**Volume per atom, density and effective hole mass for a set of crystals of space group Pmmm**

This table holds calculated volume per atom, density and effective hole mass for 9 crystals of space group Pmmm. The method is PBE, the program VASP 6.6.1.

| crystal | volume per atom (Å³) | density (g/cm³) | hole mass (mₑ) |
|---|---|---|---|
| Y2ScAl3N6 | 11.5 | 4.647 | 0.28 |
| YScGaN3 | 12.2 | 5.568 | 0.42 |
| Sc4AlInN6 | 11.3 | 4.948 | 0.44 |
| Sr2Zr2Se3O3 | 21.7 | 4.915 | 0.51 |
| SiGeO4 | 8.9 | 5.126 | 1.35 |
| Hf4SiGeSn2O16 | 11.7 | 7.726 | 1.73 |
| Hf4TiSiGeSnO16 | 11.5 | 7.457 | 1.86 |
| Zr2SiGeO8 | 11.0 | 5.168 | 2.25 |
| ZrHfTi2O8 | 11.8 | 5.765 | 2.41 |

Sr2Zr2Se3O3 has the largest volume per atom, 21.7 Å³, and SiGeO4 the smallest, 8.9 Å³. The effective hole mass does not follow the volume per atom in any clear way here. For Sc4AlInN6, volume per atom 11.3 Å³ and effective hole mass 0.44 mₑ, for Hf4TiSiGeSnO16, 11.5 Å³ and 1.86 mₑ: close in volume per atom, clearly apart in effective hole mass. The mean volume per atom is 14.8 Å³ among the 3 crystals that contain zirconium and 11.2 Å³ among the rest.